Change in volume per atom and substitution energy computed for point defects in crystals that contain oxygen

Values of change in volume per atom and substitution energy for 12 point defects in crystals that contain oxygen follow. They were calculated with PBEsol in VASP 6.6.1.

```
crystal	crystal structure	defect	change in volume (%)	substitution energy (eV)
GeO2	P4_2/mnm	Ti-doped, cell of 24 atoms	1.423	-3.770
NaIO4	I4_1/a	Li-doped, cell of 24 atoms	-1.996	0.205
SrTiO3	P4mm	Ni-doped, cell of 30 atoms	-2.280	8.013
ZrTiPb2O6	P4mm	Al-doped, cell of 30 atoms	-0.280	-0.777
Mg4ZnO5	Immm	Cd-doped, cell of 50 atoms	1.657	1.371
KNaTaNbO6	Pmmm	Sn-doped, cell of 40 atoms	0.991	5.713
AlGaO3	R3c	Hg-doped, cell of 40 atoms	2.555	6.338
LaCO	C2/m	As-doped, cell of 24 atoms	3.094	1.900
TiO2	I4_1/amd	Nb-doped, cell of 30 atoms	1.256	1.214
CdO	rock salt	Hg-doped, cell of 32 atoms	0.668	1.754
ScAlGa2O6	R3	Cd-doped, cell of 40 atoms	2.652	4.314
ZnGa2O4	spinel	Au-doped, cell of 28 atoms	2.929	5.240
```

The substitution energy ranges from −3.770 eV for Ti-doped GeO2 to 8.013 eV for Ni-doped SrTiO3. No clear link between substitution energy and change in volume per atom appears in these data. For the 3 crystals that contain gallium, the substitution energy averages 5.297 eV. The remaining crystals average 1.736 eV. All defects are neutral. Their energies are for atoms exchanged with the pure elements.